### Table of density and mean nearest-neighbour distance for crystals of space group P-4m2

This table covers 14 crystals of space group P-4m2. For each crystal it gives the density and mean nearest-neighbour distance. The values come from calculations with SCAN, run in VASP.

```
crystal        density (g/cm³)  mean nearest-neighbour distance (Å)
LuNbO4                     8.2                                2.062
Cd2SeS                     5.2                                2.576
LiZr2Sb3                   6.8                                2.896
GaBP2                      3.8                                2.109
Be2TeSe                    4.7                                2.310
GaIn5As6                   5.5                                2.598
Ti2Al2Cu2PtIr             10.0                                2.608
Si7Sn                      3.0                                2.388
In2SbP                     5.3                                2.646
AlGaIn2N4                  6.1                                1.993
MgZnS2                     3.1                                2.366
Mg2TeSe                    3.6                                2.642
Si7Ge                      2.8                                2.356
TiWC2                      8.3                                2.013
```

No clear link between the density and the mean nearest-neighbour distance appears in this table.